The outward shift of the neighbours and maximum gap near the Fermi level of 7 point defects in crystals that contain germanium have been calculated with PBEsol, using GPAW 26.7.0. The results are collected in the following table.

| crystal | crystal structure | defect | mean outward shift of neighbours (Å) | max. gap near the Fermi level (eV) |
|---|---|---|---|---|
| GeTe | – | Te vacancy, sheet, cell of 35 atoms | −0.3 | 0.2 |
| SiGe | P-6m2 | Ge-on-Si antisite, cell of 36 atoms | 0.0 | 0.2 |
| GeBi2Te4 | – | Te vacancy (next to 3 Bi), sheet, cell of 27 atoms | −0.1 | 0.3 |
| Ge2SeS | – | Se-on-Ge antisite (next to 2 S and 1 Se), sheet, cell of 32 atoms | 0.1 | 0.4 |
| Si5Ge3 | Cm | Ge-on-Si antisite (site 2 of 5), cell of 32 atoms | 0.0 | 0.4 |
| Ge2PBr | – | P-on-Br antisite, sheet, cell of 32 atoms | −0.4 | 0.6 |
| GeSn3O8 | Cmmm | O vacancy (site 2 of 3), cell of 23 atoms | −0.2 | 1.6 |

No consistent trend of the maximum gap near the Fermi level with the outward shift of the neighbours could be identified in the table. For the Se-on-Ge antisite in Ge2SeS an outward shift of the neighbours of 0.1 Å was obtained, the largest in the set, and for the P-on-Br antisite in Ge2PBr one of −0.4 Å, the smallest.